Below are 7 crystals of space group P6_3mc that contain sulfur with their minimum direct gap, density and lattice parameter a. All values are calculated, with optB88-vdW in CP2K 2026.2.

| crystal | minimum direct gap (eV) | density (g/cm³) | a (Å) |
|---|---|---|---|
| CdS | 0.9 | 4.534 | 4.215 |
| GaInS2 | 0.7 | 4.179 | 3.770 |
| SnS2 | 1.1 | 4.283 | 3.750 |
| Al2SeS | 2.2 | 2.888 | 3.688 |
| HfS2 | 1.9 | 5.955 | 3.637 |
| MoTeS | 1.3 | 6.395 | 3.401 |
| WTeS | 1.4 | 8.570 | 3.395 |

Crystals with a higher density mostly have a smaller lattice parameter a. One deviation concerns CdS and Al2SeS: with 4.534 g/cm³ against 2.888 g/cm³, CdS has the higher density, yet its lattice parameter a, 4.215 Å, is larger than the 3.688 Å of Al2SeS.